**Calculated formation energy, density and mean nearest-neighbour distance of crystals of space group Cm that contain nitrogen**

Using PET-MAD-S 1.6 as implemented in UPET, we computed the formation energy, density and mean nearest-neighbour distance of 9 crystals of space group Cm that contain nitrogen. The table below summarizes these values.

| crystal | formation energy (eV/atom) | density (g/cm³) | mean nearest-neighbour distance (Å) |
|---|---|---|---|
| ZrHf5CN5 | −1.828 | 12.4 | 2.258 |
| Zr4HfV2N7 | −1.693 | 7.9 | 2.157 |
| YSc4Al2InN8 | −1.513 | 4.1 | 2.011 |
| Al2GaN3 | −1.324 | 4.3 | 1.899 |
| Al6AsN5 | −1.220 | 3.5 | 1.940 |
| YAl3B2N6 | −1.045 | 3.6 | 1.690 |
| TaVCN | −0.890 | 10.6 | 2.129 |
| W3Mo5N8 | −0.478 | 11.7 | 2.164 |
| Al3B5As4N4 | −0.288 | 3.8 | 1.772 |

The density and the mean nearest-neighbour distance largely move together, so a higher density mostly comes with a larger mean nearest-neighbour distance. An exception is Al3B5As4N4: its density is higher than that of Al6AsN5 (3.8 g/cm³ against 3.5 g/cm³), yet its mean nearest-neighbour distance is smaller (1.772 Å against 1.940 Å). Of the entries, 5 crystals contain aluminium, and their mean density is 3.9 g/cm³, whereas the remaining crystals average 10.7 g/cm³. The highest density in the table belongs to ZrHf5CN5 (12.4 g/cm³), and the lowest belongs to Al6AsN5 (3.5 g/cm³).